## Computed transverse speed of sound, longitudinal speed of sound and minimum optical phonon frequency of crystals of space group I-42m

We calculated transverse speed of sound, longitudinal speed of sound and minimum optical phonon frequency for 11 crystals of space group I-42m with PBEsol in the unnamed code, and the results are collected in the table below.

```
crystal     transverse speed of sound (km/s)  longitudinal speed of sound (km/s)  min. optical phonon at Γ (cm⁻¹)
CdAg2GeTe4                               1.5                                 3.3                             27.2
CdAg2SiTe4                               1.6                                 3.4                             27.4
CdAg2SnTe4                               1.5                                 3.2                             28.2
GaCd2AgSe4                               1.7                                 3.7                             32.8
Cs3NbO8                                  1.6                                 3.1                             34.6
In4GeSb2Se                               1.9                                 3.6                             37.8
Mg2InAgS4                                2.2                                 4.8                             57.7
Ga4SbAsP2                                3.0                                 5.1                             76.3
MgCu2SiS4                                2.9                                 6.0                             83.0
Cu2PS4                                   2.1                                 4.3                             97.0
Be2GaCuS4                                3.7                                 6.7                            125.0
```

Be2GaCuS4 comes out on top for minimum optical phonon frequency with 125.0 cm⁻¹, while CdAg2GeTe4 sits at the bottom with 27.2 cm⁻¹. Sorting by transverse speed of sound mostly sorts by minimum optical phonon frequency as well: crystals with a higher transverse speed of sound generally show a higher minimum optical phonon frequency.

Ga4SbAsP2 goes against this: its transverse speed of sound is higher than that of Cu2PS4 (3.0 km/s against 2.1 km/s), yet its minimum optical phonon frequency is lower (76.3 cm⁻¹ against 97.0 cm⁻¹). The minimum optical phonon frequency changes direction along CdAg2SiTe4 27.4 cm⁻¹, CdAg2GeTe4 27.2 cm⁻¹, CdAg2SnTe4 28.2 cm⁻¹, even though only one element moves down its group.